This table gives the outward shift of the neighbours and maximum shift of a host atom of 13 point defects in crystals that contain gallium, as obtained from r2SCAN calculations carried out in VASP 6.6.1.

<table>
<tr><th>crystal</th><th>crystal structure</th><th>defect</th><th>mean outward shift of neighbours (Å)</th><th>max. shift of a host atom (Å)</th></tr>
<tr><td>Ga4In2SbAs5</td><td>P3m1</td><td>In vacancy (next to 4 As), cell of 35 atoms</td><td>-0.338</td><td>0.4</td></tr>
<tr><td>GaInSbP</td><td>Pmm2</td><td>P-on-Sb antisite, cell of 32 atoms</td><td>-0.196</td><td>0.2</td></tr>
<tr><td>Al4GaSb5</td><td>Imm2</td><td>Sb-on-Al antisite (site 1 of 2), cell of 30 atoms</td><td>0.268</td><td>0.3</td></tr>
<tr><td>Ga5SbAs4</td><td>Cm</td><td>As vacancy (site 4 of 4), cell of 29 atoms</td><td>-0.234</td><td>0.9</td></tr>
<tr><td>Ga2Se3</td><td>Cc</td><td>Ga vacancy (site 2 of 2), cell of 29 atoms</td><td>-0.297</td><td>1.0</td></tr>
<tr><td>Al3GaBiAs3</td><td>R3m</td><td>Ga vacancy, cell of 31 atoms</td><td>-0.126</td><td>0.2</td></tr>
<tr><td>GaSb3Te2Se4</td><td>–</td><td>Sb vacancy (site 2 of 3), sheet, cell of 19 atoms</td><td>-0.214</td><td>0.8</td></tr>
<tr><td>GaB5As6</td><td>Pmm2</td><td>B vacancy (site 3 of 3), cell of 23 atoms</td><td>0.059</td><td>0.1</td></tr>
<tr><td>Ga2AsN</td><td>P3m1</td><td>N vacancy, cell of 35 atoms</td><td>-0.253</td><td>1.7</td></tr>
<tr><td>Al7GaSb4As4</td><td>Cm</td><td>As vacancy (site 2 of 4), cell of 31 atoms</td><td>-0.119</td><td>0.5</td></tr>
<tr><td>AlGaAg2Se4</td><td>I-4</td><td>Al vacancy, cell of 31 atoms</td><td>-0.092</td><td>0.2</td></tr>
<tr><td>AlGa4AsP4</td><td>Cm</td><td>As-on-P antisite (site 1 of 4), cell of 30 atoms</td><td>0.062</td><td>0.1</td></tr>
<tr><td>LaGaO3</td><td>R-3c</td><td>Ga vacancy, cell of 29 atoms</td><td>0.048</td><td>0.2</td></tr>
</table>

Looking down the table, one sees that the maximum shift of a host atom mostly runs opposite to the outward shift of the neighbours: crystals with a larger outward shift of the neighbours usually have a smaller maximum shift of a host atom. A comparison of the As vacancy in Ga5SbAs4 with the In vacancy in Ga4In2SbAs5 runs against this tendency: the As vacancy in Ga5SbAs4 has a larger outward shift of the neighbours (-0.234 Å against -0.338 Å), and yet its maximum shift of a host atom, 0.9 Å, is larger than the 0.4 Å of the In vacancy in Ga4In2SbAs5. The Sb-on-Al antisite in Al4GaSb5 and the P-on-Sb antisite in GaInSbP are likewise an exception, since the Sb-on-Al antisite in Al4GaSb5 has the larger outward shift of the neighbours, 0.268 Å compared with -0.196 Å, but a maximum shift of a host atom that is larger: 0.3 Å compared with 0.2 Å. If the table is split into the 5 crystals that contain aluminium and the others, the mean outward shift of the neighbours is -0.001 Å for the first group and -0.178 Å for the second.